Calculated formation energy and minimum direct gap for crystals of four elements

This entry collects formation energy and minimum direct gap of 16 crystals of four elements. We calculated everything with r2SCAN, using VASP.

| crystal | formation energy (eV/atom) | minimum direct gap (eV) |
|---|---|---|
| Al4In2Sb3As3 (Cm) | −0.37 | 0.767 |
| CsLaSb2O7 (P4/mmm) | −2.16 | 0.817 |
| MgZn2HgTe4 (P-4m2) | −0.58 | 1.213 |
| YSc2In2N5 (Imm2) | −1.22 | 1.423 |
| Mg5HgSe2S4 (P3m1) | −1.35 | 1.653 |
| ZnPb3SeS3 (Pm) | −0.58 | 1.778 |
| AlCdS2Cl (P2/m) | −0.93 | 2.062 |
| SrTi2PbO6 (I-42m) | −3.03 | 2.368 |
| NaLaTi2O6 (Imm2) | −3.37 | 2.497 |
| ZrHfN2O (I4mm) | −2.47 | 2.526 |
| SnPbBr2F2 (P4mm) | −1.79 | 2.658 |
| Sc3Al3Ga2N8 (Pm) | −1.45 | 3.307 |
| MgAl4PbO8 (F-43m) | −2.83 | 3.369 |
| Ba3BPO7 (P6_3mc) | −3.11 | 3.874 |
| Cs2GeSnCl6 (Pm) | −1.58 | 3.897 |
| LaLuMgO4 (Aem2) | −3.47 | 4.494 |

On the whole, crystals with a larger minimum direct gap have a lower formation energy, though not every pair follows this. Compare Cs2GeSnCl6 with NaLaTi2O6: minimum direct gap is 3.897 eV and 2.497 eV, formation energy is −1.58 eV/atom and −3.37 eV/atom. So Cs2GeSnCl6 has the larger minimum direct gap but the higher formation energy.

AlCdS2Cl and CsLaSb2O7 are another exception: AlCdS2Cl has the larger minimum direct gap (2.062 eV against 0.817 eV), yet its formation energy is higher than that of CsLaSb2O7 (−0.93 eV/atom against −2.16 eV/atom). Al4In2Sb3As3 comes out with the highest formation energy, −0.37 eV/atom. The lowest formation energy belongs to LaLuMgO4, at −3.47 eV/atom. Splitting the table: the 7 crystals that contain oxygen average −2.92 eV/atom in formation energy, the rest −1.09 eV/atom.